This table contains 15 point defects in crystals that contain cadmium together with their maximum gap near the Fermi level and defect formation energy, each calculated with PBEsol as implemented in Quantum ESPRESSO 7.5.

```
crystal	crystal structure	defect	max. gap near the Fermi level (eV)	defect formation energy (eV)
Zn5CdS6	P3m1	Zn vacancy (site 1 of 5), cell of 35 atoms	1.5	4.14
Zn3Cd3Se5S	P3m1	S-on-Se antisite (site 2 of 5), cell of 36 atoms	0.6	-0.28
Zn3CdSeS3	P3m1	Zn vacancy (next to 4 S), +3% biaxial strain in the (0001) plane, cell of 31 atoms	1.3	3.88
ZnCd2Te2Se	P3m1	Zn vacancy, cell of 23 atoms	0.5	2.16
MgCdSeS	Pmm2	S-on-Se antisite (site 1 of 3), cell of 24 atoms	1.5	-0.40
Zn4CdS5	R3m	Cd-on-Zn antisite (site 1 of 4), cell of 30 atoms	1.5	0.46
MgZnCdO3	Cm	Cd vacancy (site 1 of 2), cell of 35 atoms	0.9	5.03
Cd3SeS2	P31m	S vacancy (site 2 of 2), cell of 35 atoms	1.4	2.51
Cd2TeSe	P-4m2	Se vacancy, cell of 31 atoms	1.1	2.73
Al2Cd3SnO8	Cm	Al vacancy (site 2 of 2), cell of 27 atoms	0.8	11.44
Mg2CdHgTe4	Cm	Hg vacancy, cell of 31 atoms	1.1	2.22
Cd4SeS3	P3m1	S-on-Se antisite, cell of 32 atoms	0.7	-0.18
Cd2HgS3	I-4m2	Hg interstitial, +1% biaxial strain in the (001) plane, cell of 31 atoms	0.5	2.05
ZnCdSe2	P3m1	Se vacancy (next to 4 Cd), cell of 31 atoms	1.0	2.43
ZnCdSiO4	I2_12_12_1	Si interstitial, cell of 29 atoms	1.1	2.77
```

No clear relation between the defect formation energy and the maximum gap near the Fermi level is apparent in this table.